# Crystals of space group I-42d: calculated minimum direct gaps

For 9 crystals of space group I-42d, we calculated the minimum direct gaps with HSE06@PBE, using GPAW 26.7.0, and the results are collected in the table below. All structures had previously been relaxed with PBEsol, a different method from the one used for the properties. The mean atomic mass is included for reference and is obtained from the formula alone, not from the calculations.

| crystal | mean atomic mass (u) | minimum direct gap (eV) |
|---|---|---|
| GaAlN2 | 31.2 | 4.237 |
| GaAlP2 | 39.7 | 2.281 |
| YGaN2 | 46.7 | 3.726 |
| GaAlAs2 | 61.6 | 2.000 |
| GaAlSb2 | 85.1 | 1.430 |
| MgZnO2 | 30.4 | 3.788 |
| AgInTe2 | 119.5 | 0.881 |
| SnSe2 | 92.2 | 1.818 |
| SnS2 | 60.9 | 2.784 |

As a rule, though not without exceptions, a larger minimum direct gap goes along with a lower mean atomic mass in this set. The trend does not hold for GaAlN2 and MgZnO2. Although the minimum direct gap of GaAlN2, 4.237 eV, is larger than that of MgZnO2, 3.788 eV, its mean atomic mass is higher, at 31.2 u against 30.4 u. Of all the entries, GaAlN2 reaches the largest minimum direct gap, 4.237 eV, whereas AgInTe2 shows the smallest, 0.881 eV.